### Calculated effective hole mass and minimum direct gap of crystals of space group R-3m

The table lists the effective hole mass and minimum direct gap of 8 crystals of space group R-3m, calculated with PBEsol in CP2K. The geometries used here come from an earlier relaxation with r2SCAN.

| crystal | hole mass (mₑ) | minimum direct gap (eV) |
|---|---|---|
| Ge3Sn3N8 | 0.69 | 0.586 |
| LiAuBr2 | 0.70 | 1.003 |
| Sc4InN5 | 0.38 | 1.327 |
| HfTiO4 | 0.64 | 1.830 |
| HfGeO4 | 0.95 | 2.084 |
| HfSnO4 | 1.03 | 2.793 |
| Sr3Ta2O8 | 2.14 | 4.022 |
| Sr3Nb2O8 | 2.14 | 4.193 |

The minimum direct gap ranges from 0.586 eV for Ge3Sn3N8 to 4.193 eV for Sr3Nb2O8. Where the minimum direct gap is larger, the effective hole mass is usually larger too. Take Sc4InN5 and Ge3Sn3N8. The minimum direct gap of Sc4InN5 is larger, 1.327 eV against 0.586 eV, but its effective hole mass, 0.38 mₑ, is smaller than that of Ge3Sn3N8, 0.69 mₑ.